# Minimum direct gaps of crystals of four elements

Calculations with HSE06@PBE in GPAW were carried out for 9 crystals of four elements. The table lists the resulting minimum direct gaps. All calculations used structures previously relaxed at the PBEsol level. The mean atomic mass was not a result of the calculations. It followed from the chemical formula.

| crystal | minimum direct gap (eV) | mean atomic mass (u) |
|---|---|---|
| BaCaHf2O6 (Pm) | 5.686 | 63.04 |
| BaSrLi2H6 (P4/mmm) | 2.988 | 24.49 |
| CsPbIBr2 (Amm2) | 2.100 | 125.36 |
| Ca2HfSnO6 (P4/mmm) | 5.009 | 47.34 |
| NaMgHI2 (P2/m) | 3.993 | 60.42 |
| YGa4BN6 (P3m1) | 2.876 | 38.55 |
| CdSnH2O4 (Pm) | 2.733 | 37.14 |
| Lu2GaInO6 (P-6m2) | 4.310 | 63.05 |
| Ba2SrWO6 (R-3) | 4.842 | 64.21 |

The minimum direct gap ranged from 2.100 eV for CsPbIBr2 to 5.686 eV for BaCaHf2O6. The minimum direct gap and the mean atomic mass appeared unrelated for this set.